## Crystals of space group R-3m: calculated mean nearest-neighbour distances

The mean nearest-neighbour distances in this table belong to 17 crystals of space group R-3m and result from calculations with TPSS in VASP. The mean atomic mass is not a result of the calculations. It follows directly from the formula.

| crystal | mean nearest-neighbour distance (Å) | mean atomic mass (u) |
|---|---|---|
| CeHf | 3.21 | 159.3 |
| Sc3GaN4 | 2.22 | 32.6 |
| NaCu3O2 | 1.91 | 40.9 |
| Pb2TeSe | 3.16 | 155.2 |
| AgPt | 2.80 | 151.5 |
| Li6ZnCd | 2.78 | 27.4 |
| Sc3BN4 | 2.13 | 25.2 |
| YGaN2 | 2.27 | 46.7 |
| CsIrS2 | 2.62 | 97.3 |
| YAlN2 | 2.21 | 36.0 |
| AgAu3O2 | 2.09 | 121.8 |
| CdPbS2 | 2.82 | 95.9 |
| ScInN2 | 2.28 | 46.9 |
| LiBi | 3.04 | 108.0 |
| CuBiF4 | 2.33 | 58.1 |
| YInN2 | 2.39 | 57.9 |
| ZnSiN2 | 1.99 | 30.4 |

CeHf has the largest mean nearest-neighbour distance in the table, 3.21 Å, and NaCu3O2 has the smallest, 1.91 Å. In general, a larger mean nearest-neighbour distance goes with a higher mean atomic mass in this table. Compare Li6ZnCd and AgAu3O2: the mean nearest-neighbour distance is 2.78 Å for Li6ZnCd and 2.09 Å for AgAu3O2, while the mean atomic mass is 27.4 u and 121.8 u. So Li6ZnCd has the larger mean nearest-neighbour distance but a lower mean atomic mass. With mean nearest-neighbour distances of 2.78 Å and 2.82 Å, Li6ZnCd and CdPbS2 are close in mean nearest-neighbour distance, yet their mean atomic masses (27.4 u against 95.9 u) are clearly apart.